The table lists densities of states near the Fermi level for 6 crystals that contain indium, calculated with PW91 in Quantum ESPRESSO 7.5. Structures used in these calculations had been relaxed with PBEsol. The mean atomic mass is not a calculated result. It follows directly from the chemical formula.

```json
[
  {"crystal": "Y2In", "structure": "P6_3/mmc", "DOS within 0.2 eV of the Fermi level (states/eV per atom)": 1.3, "mean atomic mass (u)": 97.54},
  {"crystal": "Ta2In3", "structure": "P4/m", "DOS within 0.2 eV of the Fermi level (states/eV per atom)": 0.6, "mean atomic mass (u)": 141.27},
  {"crystal": "InAuP2", "structure": "R3m", "DOS within 0.2 eV of the Fermi level (states/eV per atom)": 0.5, "mean atomic mass (u)": 93.43},
  {"crystal": "InAu2Pd", "structure": "P4/mmm", "DOS within 0.2 eV of the Fermi level (states/eV per atom)": 0.4, "mean atomic mass (u)": 153.79},
  {"crystal": "InBi", "structure": "P4/nmm", "DOS within 0.2 eV of the Fermi level (states/eV per atom)": 0.3, "mean atomic mass (u)": 161.90},
  {"crystal": "InBPN", "structure": "Cm", "DOS within 0.2 eV of the Fermi level (states/eV per atom)": 0.2, "mean atomic mass (u)": 42.65}
]
```

Density of states near the Fermi level and mean atomic mass do not follow each other in any evident way here.